**Effective electron mass, effective hole mass and density of crystals that contain selenium**

Listed below are 12 crystals that contain selenium together with their effective electron mass, effective hole mass and density, each obtained from an r2SCAN+SOC calculation in the unnamed code.

| crystal | structure | electron mass (mₑ) | hole mass (mₑ) | density (g/cm³) |
|---|---|---|---|---|
| InCu2BSe4 | I-4 | 0.113 | 0.284 | 5.74 |
| ZnCdHgSe3 | P3m1 | 0.047 | 0.097 | 6.34 |
| CdHgSnSe3 | P3m1 | 0.161 | 0.536 | 5.82 |
| ZnHgSe2 | Cm | 0.045 | 0.105 | 6.82 |
| MgCd5Te3Se3 | P3m1 | 0.116 | 0.248 | 5.28 |
| ZnCd2HgSe4 | Cm | 0.068 | 0.174 | 6.13 |
| Sn4TeSeS6 | R3m | 0.416 | 0.674 | 4.75 |
| Zn3SeS2 | Imm2 | 0.170 | 0.375 | 4.56 |
| MgPb5Te3Se3 | P3m1 | 0.480 | 0.504 | 5.86 |
| ZnAlSbSe | R3m | 0.131 | 0.199 | 4.64 |
| MgCdHgSe3 | P3m1 | 0.075 | 0.168 | 5.66 |
| BeCdHgSe3 | P3m1 | 0.083 | 0.173 | 6.23 |

In terms of density, ZnHgSe2 (6.82 g/cm³) and Zn3SeS2 (4.56 g/cm³) mark the two ends of the range. There is a general tendency for the effective electron mass to be smaller where the density is higher, although the pattern is not strict. One departure from the trend involves MgPb5Te3Se3 and MgCd5Te3Se3. The density is 5.86 g/cm³ for MgPb5Te3Se3 and 5.28 g/cm³ for MgCd5Te3Se3, whereas the effective electron mass is 0.480 mₑ and 0.116 mₑ respectively, so the effective electron mass of MgPb5Te3Se3 is larger despite its higher density. Likewise, CdHgSnSe3 has a higher density than MgCdHgSe3 (5.82 g/cm³ and 5.66 g/cm³ respectively), whereas its effective electron mass, at 0.161 mₑ, is larger than that of MgCdHgSe3, at 0.075 mₑ.